**Calculated band gaps for crystals that contain boron**

Below you will find 10 crystals that contain boron. Their band gaps were calculated with PBEsol, and GPAW 26.7.0 was the program used. As a preparation step, all crystal structures were relaxed with LDA. Only the mean atomic mass is not calculated here. It is simply derived from the formula of each crystal.

| crystal | band gap (eV) | mean atomic mass (u) |
|---|---|---|
| Ni4B3 (C2/c) | 0.0 | 38.17 |
| VB (rock salt) | 0.0 | 30.88 |
| Fe3NiB2 (Fmm2) | 0.0 | 41.31 |
| ScBN2 (R-3m) | 0.0 | 20.95 |
| LaCo3B (Pm-3m) | 0.0 | 65.30 |
| AlB5N6 (Cm) | 4.4 | 13.76 |
| AlIn3B2N6 (P31m) | 0.9 | 39.76 |
| InBN2 (P3m1) | 0.4 | 38.41 |
| GaCu2BSe4 (I-4) | 1.0 | 65.44 |
| In5BN6 (P31m) | 0.2 | 55.75 |

Comparing band gap and mean atomic mass in this table, no clear relation between the two appears.

With PBEsol, calculated band gaps usually come out smaller than measured ones.